We report the defect formation energy, density of states near the Fermi level and outward shift of the neighbours of 15 point defects in crystals that contain nickel. Every value results from a calculation with r2SCAN in VASP.

```
crystal      crystal structure                                                             defect  defect formation energy (eV)  DOS within 0.4 eV of the Fermi level (states/eV per atom)  mean outward shift of neighbours (Å)
CoNiSi4                   R-3m                                Co-on-Ni antisite, cell of 24 atoms                          -0.1                                                       0.22                                 -0.03
Co3NiSi8                 Pm-3m                                Si-on-Co antisite, cell of 24 atoms                           3.1                                                       0.22                                  0.13
NiSi2                 fluorite                                       Si vacancy, cell of 23 atoms                           0.6                                                       0.23                                  0.05
NiO                  rock salt                                       Ni vacancy, cell of 31 atoms                          -0.8                                                       0.24                                  0.18
YNi2B2C                 I4/mmm                                        Y vacancy, cell of 29 atoms                           4.7                                                       0.32                                  0.03
NiB                       Cmcm                                        B vacancy, cell of 23 atoms                           0.2                                                       0.33                                 -0.02
NiCuSb2                  P-3m1                                Cu-on-Ni antisite, cell of 36 atoms                           0.8                                                       0.37                                  0.04
Al4Ni3Pt                P4/mmm                        Al vacancy (13-fold site), cell of 31 atoms                           1.9                                                       0.42                                 -0.02
HfNi4As2              P4_2/mnm                                Hf-on-Ni antisite, cell of 28 atoms                           0.3                                                       0.60                                  0.09
FeNi2Pd                 P4/mmm                                Ni-on-Fe antisite, cell of 32 atoms                           0.6                                                       0.72                                  0.00
TlNi2S2                 I4/mmm                                Tl-on-Ni antisite, cell of 25 atoms                           2.3                                                       0.75                                  0.48
Ni3PdRu4Si4                 Pm  Pd-on-Si antisite (next to 2 Ni, 2 Pd and 5 Ru), cell of 24 atoms                           2.8                                                       0.76                                  0.07
LaMgNi4                  F-43m                                       Mg vacancy, cell of 23 atoms                           0.4                                                       0.84                                  0.02
Ni7Ag                    Fm-3m       Ag-on-Ni antisite (next to 2 Ag and 10 Ni), cell of 32 atoms                          -0.6                                                       1.14                                  0.07
NiRu                      R-3m                                       Ru vacancy, cell of 31 atoms                           1.5                                                       1.38                                 -0.04
```

The outward shift of the neighbours and the density of states near the Fermi level show no clear relation in this table.

The defects carry no charge, and we compute their energies with the pure elements as the reservoir for exchanged atoms.